### Results for crystals of space group R32 that contain oxygen: band gaps

The table lists band gaps for 7 crystals of space group R32 that contain oxygen, calculated with PBE0 in the unnamed plane-wave code. Prior to these runs, each structure was relaxed with PBEsol. Unlike the other columns, the mean atomic mass follows from the formula alone.

```
crystal    band gap (eV)  mean atomic mass (u)
CrBiO3             2.906                    62
BaTiAl2O6          3.521                    34
SrSc2SnO6          3.543                    39
SrSc2HfO6          5.201                    45
BaZrAl2O6          5.288                    38
SrSc2ZrO6          5.391                    36
BaHfAl2O6          5.540                    47
```

Across these crystals, the band gap says little about the mean atomic mass. BaHfAl2O6 shows the largest band gap here (5.540 eV), while CrBiO3 shows the smallest (2.906 eV). In the series BaTiAl2O6 3.521 eV, BaZrAl2O6 5.288 eV, BaHfAl2O6 5.540 eV, the band gap increases with each step down the group.